Density of states near the Fermi level, change in volume per atom and substitution energy of point defects in crystals that contain germanium

r2SCAN calculations in VASP give the density of states near the Fermi level, change in volume per atom and substitution energy of the 10 point defects in crystals that contain germanium listed here.

```
crystal	crystal structure	defect	DOS within 0.4 eV of the Fermi level (states/eV per atom)	change in volume (%)	substitution energy (eV)
ZrHfGe2S2	P4mm	Br-doped, cell of 24 atoms	0.22	1.81	1.779
Si2GeC	P3m1	Sn-doped, cell of 36 atoms	0.20	1.47	1.695
YAl2Ge2	P-3m1	Bi-doped, cell of 30 atoms	0.31	3.06	1.530
Pt4SiGe	Cmmm	In-doped, cell of 24 atoms	0.28	2.07	0.687
Ge	Pm-3m	Sn-doped, cell of 32 atoms	0.44	1.52	0.297
W2Si3Ge	P2/m	Zn-doped, cell of 24 atoms	0.24	-0.13	0.224
Si4Ge3C	R3m	P-doped, cell of 32 atoms	0.11	-0.19	0.041
CaPd2Ge2	I4/mmm	Sr-doped, cell of 25 atoms	0.50	1.21	0.039
Ge3Sn2C	P3m1	N-doped, cell of 24 atoms	0.16	0.51	-0.695
GeSb2Te4	R-3m	Li-doped, cell of 28 atoms	0.41	-0.81	-1.423
```

Across this table, change in volume per atom and density of states near the Fermi level are not clearly related. All defects are neutral. Their energies assume that atoms are exchanged with the pure elements.